## Formation energy and mean nearest-neighbour distance across crystals that contain gold

Below are 9 crystals that contain gold with their formation energy and mean nearest-neighbour distance, all computed at the SevenNet-0 level using SevenNet 0.13.0.

| crystal | structure | formation energy (eV/atom) | mean nearest-neighbour distance (Å) |
|---|---|---|---|
| Au2Bi | cubic Laves | 0.00 | 3.032 |
| Y3Au4 | R-3 | -0.91 | 2.942 |
| NiAuPd4Sn2 | Pmmm | -0.37 | 2.804 |
| K2Au2I3Br3 | Fmm2 | -0.86 | 2.777 |
| AlIn3Au2Sb6 | C222 | -0.09 | 2.756 |
| CoCuAuPt | Pmm2 | 0.03 | 2.667 |
| Fe2Co3Au3 | P-4m2 | 0.17 | 2.599 |
| AlAuS2 | P6_3/mmc | -0.71 | 2.372 |
| AuBO2 | P3m1 | -0.99 | 1.653 |

In this table, formation energy and mean nearest-neighbour distance show no clear relation.